For 6 germanium vacancies in crystals that contain tin, the maximum shift of a host atom and outward shift of the neighbours were calculated with r2SCAN+rVV10, using the unnamed plane-wave code, and are listed in the table.

| crystal | crystal structure | defect | max. shift of a host atom (Å) | mean outward shift of neighbours (Å) |
|---|---|---|---|---|
| Ge2Sn2Se3S | Pm | Ge vacancy (site 2 of 4), cell of 31 atoms | 0.574 | 0.13 |
| Ge4SnTe4Se | R3m | Ge vacancy (site 4 of 4), cell of 29 atoms | 0.185 | 0.05 |
| Ge3SnSe3S | Pm | Ge vacancy (next to 1 S and 2 Se), cell of 31 atoms | 0.209 | -0.03 |
| Si3Ge5Sn2 | Imm2 | Ge vacancy (site 2 of 3), cell of 29 atoms | 1.770 | -0.48 |
| Si2GeSnC2 | P3m1 | Ge vacancy (site 2 of 2), cell of 47 atoms | 1.851 | -0.54 |
| Si4Ge5Sn | I-4m2 | Ge vacancy (site 1 of 3), cell of 29 atoms | 2.406 | -0.64 |

The outward shift of the neighbours is largest for the Ge vacancy in Ge2Sn2Se3S and smallest for the Ge vacancy in Si4Ge5Sn, with values of 0.13 Å and -0.64 Å. In most cases, a crystal whose outward shift of the neighbours is larger has a smaller maximum shift of a host atom. The trend does not hold for the Ge vacancy in Ge2Sn2Se3S and the Ge vacancy in Ge4SnTe4Se. Although the Ge vacancy in Ge2Sn2Se3S has a larger outward shift of the neighbours (0.13 Å versus 0.05 Å), its maximum shift of a host atom is larger, at 0.574 Å compared with 0.185 Å. Taking only the 3 crystals that contain selenium, the outward shift of the neighbours averages 0.05 Å. The remaining crystals average -0.55 Å.